The following table gives calculated elastic constant C12 and elastic constant C13 for 9 crystals that contain magnesium. The calculations used PBEsol and were carried out with VASP.

```
crystal       structure  C12 (GPa)  C13 (GPa)
MgZn3O4          P4/mmm     102.52     139.55
MgO            P4_2/mnm      98.21      98.59
LuMgNO           P4/mmm      65.77      88.36
Mg2HgTe2Se        I-4m2      27.51      35.74
Mg3ZnSe4          P-6m2      61.30      32.84
K2MgF4           I4/mmm      25.64      28.04
Mg2HgTe3           P3m1      30.65      25.97
Mg4AsBr5          P-62m      32.38      11.99
CsRbMg2I3Br3      P-6m2      10.14       4.27
```

A higher elastic constant C12 goes, for most of the crystals, with a higher elastic constant C13. One case that departs from this is Mg4AsBr5, whose elastic constant C12 of 32.38 GPa exceeds the 27.51 GPa of Mg2HgTe2Se, while its elastic constant C13 of 11.99 GPa is lower than the 35.74 GPa of Mg2HgTe2Se.